# Computed transverse speed of sound and band gap, crystals that contain zinc

For 9 crystals that contain zinc, the table gives the transverse speed of sound and band gap as calculated with WC in SIESTA. The column for mean atomic mass comes from the formula alone.

```
crystal     structure  transverse speed of sound (km/s)  mean atomic mass (u)  band gap (eV)
ZnCdSn2Sb4        I-4                              1.86                112.78          0.000
ZnCd3O4         P-43m                              1.65                 58.33          0.000
Zn3CdO4         P-43m                              2.54                 46.57          0.405
Zn2TeSe           R3m                              2.05                 84.33          0.540
ZnCd3Se4        P-43m                              1.78                 89.81          0.719
ZnCd3Te4        P-43m                              1.52                114.13          0.798
ZnCd3S4         P-43m                              2.09                 66.36          1.348
Mg2ZnCdSe4      P-42m                              1.94                 67.79          1.639
MgZnO2          P-4m2                              2.95                 30.42          1.952
```

The table places MgZnO2 at one end of the transverse speed of sound range, with 2.95 km/s, and ZnCd3Te4 at the other, with 1.52 km/s. In most cases, a higher transverse speed of sound goes together with a lower mean atomic mass. One departure is seen for Zn2TeSe, whose transverse speed of sound of 2.05 km/s is higher than the 1.65 km/s of ZnCd3O4, while its mean atomic mass of 84.33 u is higher than the 58.33 u of ZnCd3O4. For the 3 crystals that contain oxygen, the mean transverse speed of sound is 2.38 km/s. For all others it is 1.87 km/s. Along ZnCd3O4 1.65 km/s, ZnCd3S4 2.09 km/s, ZnCd3Se4 1.78 km/s, ZnCd3Te4 1.52 km/s, where one element moves down its group, the transverse speed of sound goes up at some steps and down at others.

Band gaps calculated with WC are usually smaller than measured ones.